# Calculated bulk modulus, Young's modulus, longitudinal speed of sound and transverse speed of sound for crystals that contain mercury

What follows is a table of 15 crystals that contain mercury, each given with its bulk modulus, Young's modulus, longitudinal speed of sound and transverse speed of sound. None of these figures was measured: they come from calculations with PET-OMat-S, carried out in UPET 0.3.1.

```
crystal          structure  bulk modulus (GPa)  Young's modulus (GPa)  longitudinal speed of sound (km/s)  transverse speed of sound (km/s)
Ti2HgSn               Pmmm                 101                   95.9                               4.051                               2.0
BeHg2S3               Imm2                  59                   63.5                               3.784                               1.9
Zn2HgSe3                P1                  43                   51.0                               3.197                               1.7
HgS            zinc blende                  47                   46.2                               3.127                               1.6
Zn2CdHg3Te3S3           Cm                  43                   45.7                               3.252                               1.7
ZnHg5Se5S               Pm                  43                   42.0                               2.995                               1.5
ZnCdHgTe3             Imm2                  36                   41.0                               3.037                               1.6
ZnAg2HgAs2S6            P1                  32                   40.0                               3.231                               1.8
In2HgS4                I-4                  27                   39.2                               3.135                               1.8
Mg2HgAs2              P3m1                  53                   39.0                               3.479                               1.5
Hg3TeSeS              Imm2                  40                   38.1                               2.831                               1.4
Hg2TeSe              P-4m2                  36                   37.3                               2.716                               1.4
MgCdHg2Te3S           Aem2                  36                   35.5                               3.017                               1.5
K3Zn2HgSb3             R32                  23                   35.0                               3.070                               1.8
HgCdTe2               P3m1                  31                   34.5                               2.757                               1.4
```

The bulk modulus ranges from 23 GPa for K3Zn2HgSb3 to 101 GPa for Ti2HgSn. Broadly speaking, Young's modulus and bulk modulus increase together in this table. The tendency does not hold everywhere. For In2HgS4, the Young's modulus is 39.2 GPa, above the 35.5 GPa of MgCdHg2Te3S, but the bulk modulus of In2HgS4, 27 GPa, is lower than that of MgCdHg2Te3S, 36 GPa.

A calculation of this type cannot establish that a crystal can be made, and some of those considered here are so far known only from theory.